### Results for point defects in crystals that contain oxygen: distance to the site's neighbours, change in volume per atom and maximum gap near the Fermi level

The table below lists the distance to the site's neighbours, change in volume per atom and maximum gap near the Fermi level of 14 point defects in crystals that contain oxygen, calculated with r2SCAN in VASP.

```
crystal	crystal structure	defect	mean distance to neighbours (Å)	change in volume (%)	max. gap near the Fermi level (eV)
SiO2	C2/c	Ge-doped, cell of 36 atoms	1.73	0.44	6.0
AlIn3Cu4O8	P2/m	12.5% Zn	1.89	1.14	0.5
AlCuO2	R-3m	Ge-doped, cell of 28 atoms	1.92	2.26	1.6
WO3	P-42_1m	Nb-doped, cell of 32 atoms	1.98	0.89	1.6
Ag2CO3	P2_1/m	Zn-doped, cell of 36 atoms	2.02	0.03	0.7
TiO2	I4_1/amd	Au-doped, cell of 30 atoms	2.05	2.28	0.9
TaNbO5	P2_1/m	5% N	2.11	0.49	0.7
Zr3HfO8	Pmm2	12.5% N	2.14	2.16	1.6
SrBi2O6	P-31m	P-doped, cell of 27 atoms	2.15	6.25	0.6
HfO2	P4_2/nmc	Ce-doped, cell of 24 atoms	2.25	2.86	2.4
TaNO	P2_1/c	25% S	2.43	10.52	1.8
Pb2SO5	C2/m	25% In	2.45	-1.74	1.0
Y3ScO6	R3	Ba-doped, cell of 30 atoms	2.65	2.33	4.8
Sr2ZrTiO6	I4/m	10% La	2.80	0.15	3.3
```

Within this set, knowing the change in volume per atom of a crystal says little about its distance to the site's neighbours. In terms of change in volume per atom, the extremes are TaNO with 25% S (10.52 %) and Pb2SO5 with 25% In (−1.74 %).